**Fermi velocity and density of states near the Fermi level of crystals with the bcc structure**

The table lists the Fermi velocity and density of states near the Fermi level of 7 crystals with the bcc structure, calculated with LDA+SOC in Elk. The structures used here had been relaxed previously with a separate method, PBE.

| crystal | mean Fermi velocity (×10⁵ m/s) | DOS within 0.2 eV of the Fermi level (states/eV per atom) |
|---|---|---|
| Au | 13.013 | 0.31 |
| W | 7.735 | 0.46 |
| Mo | 7.699 | 0.63 |
| Fe | 3.750 | 1.00 |
| Ta | 5.719 | 1.43 |
| Nb | 5.482 | 1.56 |
| Ti | 3.003 | 2.29 |

Of the crystals listed, Au has the highest Fermi velocity (13.013 ×10⁵ m/s) and Ti the lowest (3.003 ×10⁵ m/s). The Fermi velocity tends to fall as the density of states near the Fermi level rises across the table. Although Ta has a higher density of states near the Fermi level than Fe (1.43 states/eV per atom and 1.00 states/eV per atom), its Fermi velocity of 5.719 ×10⁵ m/s is higher than the 3.750 ×10⁵ m/s of Fe.